## Volume per atom and formation energy for crystals that contain carbon

Below are the volume per atom and formation energy of 13 crystals that contain carbon. These were computed, not measured. We used PBEsol as run in GPAW. The mean atomic mass in the table followed directly from each formula.

| crystal | mean atomic mass (u) | volume per atom (Å³) | formation energy (eV/atom) |
|---|---|---|---|
| Si5Sn6C (P3m1) | 72.1 | 24.9 | 0.48 |
| Si3Ge3PbC (Cm) | 65.2 | 19.8 | 0.26 |
| Sc6AlGaC2 (P4/mmm) | 39.0 | 17.6 | −0.67 |
| HfTa6NbC4 (Cm) | 117.1 | 13.9 | −0.64 |
| TiMoC (I-4m2) | 51.9 | 12.6 | −0.44 |
| Ti2PbCN2 (P3m1) | 57.2 | 12.2 | −0.61 |
| Si3C2 (Cm) | 21.7 | 11.7 | 0.46 |
| TaNb2W3C5 (Cm) | 88.9 | 11.4 | −0.33 |
| Hf5TiC2N4 (P-3m1) | 85.0 | 11.4 | −1.59 |
| HfTa2WMo2C6 (Pm) | 82.3 | 10.8 | −0.35 |
| NbWC2 (Imm2) | 75.2 | 10.7 | −0.23 |
| TiC3O8 (C2) | 17.7 | 8.8 | −1.46 |
| Ni6BC2 (P-62m) | 43.0 | 8.5 | 0.10 |

Of all the crystals, Si5Sn6C reached the largest volume per atom: 24.9 Å³. Ni6BC2 had the smallest volume per atom: 8.5 Å³. We looked for a link between volume per atom and formation energy. The table showed none that was clear.